# Minimum optical phonon frequency, elastic constant C13, elastic constant C11 and maximum zone-centre phonon frequency without LO shift of crystals of space group P3m1 that contain tin

The table lists the minimum optical phonon frequency, elastic constant C13, elastic constant C11 and maximum zone-centre phonon frequency without LO shift of 14 crystals of space group P3m1 that contain tin. The values were calculated with PET-OMat-S in UPET.

| crystal | min. optical phonon at Γ (cm⁻¹) | C13 (GPa) | C11 (GPa) | max. phonon at Γ, no LO shift (cm⁻¹) |
|---|---|---|---|---|
| CdSnTeSe | 39.88 | 13 | 48.1 | 142.3 |
| VSnBC | 66.42 | 17 | 303.6 | 799.9 |
| SiSn2 | 34.05 | 22 | 82.0 | 320.2 |
| CdHgSnSe3 | 10.73 | 26 | 34.1 | 164.1 |
| Si5Sn3 | 35.05 | 36 | 91.5 | 433.5 |
| VSi2SnC2 | 51.13 | 44 | 272.2 | 796.2 |
| AgAuSn2 | 25.51 | 45 | 71.2 | 165.2 |
| TaSi2SnC2 | 67.49 | 50 | 304.6 | 838.5 |
| Si2SnC3 | 134.98 | 64 | 352.2 | 834.7 |
| NiAuSnSb | 72.81 | 69 | 129.7 | 210.4 |
| NbSi2SnC2 | 49.42 | 81 | 165.7 | 861.6 |
| Si4GeSnC4 | 81.58 | 91 | 242.7 | 822.5 |
| Ni2Cu3Pd4Sn3 | 23.01 | 95 | 196.6 | 207.8 |
| Ni7Pd2Sn3 | 35.30 | 103 | 240.2 | 235.8 |

The maximum zone-centre phonon frequency without LO shift ranges from 142.3 cm⁻¹ for CdSnTeSe to 861.6 cm⁻¹ for NbSi2SnC2. Crystals with a higher maximum zone-centre phonon frequency without LO shift mostly have a higher elastic constant C11 as well. The tendency does not hold for NbSi2SnC2 and VSnBC. The maximum zone-centre phonon frequency without LO shift of NbSi2SnC2 is higher: 861.6 cm⁻¹ against 799.9 cm⁻¹. But its elastic constant C11 is lower: 165.7 GPa against 303.6 GPa. The 6 crystals that contain carbon have a mean maximum zone-centre phonon frequency without LO shift of 825.6 cm⁻¹. The others have a mean of 234.9 cm⁻¹. Only one element changes in the series VSi2SnC2 796.2 cm⁻¹, NbSi2SnC2 861.6 cm⁻¹, TaSi2SnC2 838.5 cm⁻¹. The maximum zone-centre phonon frequency without LO shift shows no steady trend down the group.